Here I report calculated refractive index and lattice parameter a for 9 crystals of space group Imma that contain oxygen. All values come from PBEsol calculations carried out in VASP.

<table>
<tr><th>crystal</th><th>long-wavelength refractive index</th><th>a (Å)</th></tr>
<tr><td>YAlO3</td><td>2.064</td><td>5.19</td></tr>
<tr><td>AlInO3</td><td>2.111</td><td>5.25</td></tr>
<tr><td>SiO2</td><td>1.401</td><td>5.27</td></tr>
<tr><td>LaAlO3</td><td>2.181</td><td>5.34</td></tr>
<tr><td>SrHfO3</td><td>2.106</td><td>5.76</td></tr>
<tr><td>LaLuO3</td><td>2.188</td><td>5.89</td></tr>
<tr><td>BaZrO3</td><td>2.223</td><td>5.93</td></tr>
<tr><td>InGaZnO4</td><td>2.126</td><td>6.05</td></tr>
<tr><td>Y2HfTiO7</td><td>2.286</td><td>7.23</td></tr>
</table>

Crystals with a higher refractive index tend to have a larger lattice parameter a as well. Compare LaLuO3 and InGaZnO4. The refractive index of LaLuO3 is higher (2.188 against 2.126), but its lattice parameter a is smaller (5.89 Å against 6.05 Å), contrary to the tendency. In terms of refractive index, Y2HfTiO7 (2.286) and SiO2 (1.401) mark the two ends of the set.